### Calculated change in volume per atom and substitution energy for point defects in crystals that contain gold

Entries: 7 point defects in crystals that contain gold. Columns: change in volume per atom and substitution energy, as calculated with HSE06 in the unnamed code.

```
crystal,crystal structure,defect,change in volume (%),substitution energy (eV)
Ti3Au,Pm-3n,"Hf-doped, cell of 32 atoms",1.088,0.26
CaAu2Ge2,I4/mmm,"As-doped, cell of 25 atoms",0.291,-0.14
Ba3Zn2Au2P4,P-3m1,"Al-doped, cell of 44 atoms",0.071,0.11
CuAu,P4/mmm,"Ag-doped, cell of 32 atoms",0.049,0.24
Au5Sn,R32,"Zr-doped, cell of 24 atoms",-0.408,-1.50
Sr2AlGa3Au4,C222,"Pd-doped, cell of 30 atoms",-0.463,-0.46
AuSnSb,P2_13,"Se-doped, cell of 24 atoms",-0.570,-0.23
```

The substitution energy spans −1.50 eV (Zr-doped Au5Sn) to 0.26 eV (Hf-doped Ti3Au). Crystals with a higher substitution energy mostly have a larger change in volume per atom. Ag-doped CuAu and As-doped CaAu2Ge2 run against this: Ag-doped CuAu has the higher substitution energy (0.24 eV against −0.14 eV), yet its change in volume per atom is smaller, 0.049 % against 0.291 %.

For each defect: neutral charge, atoms added or removed via the pure elements.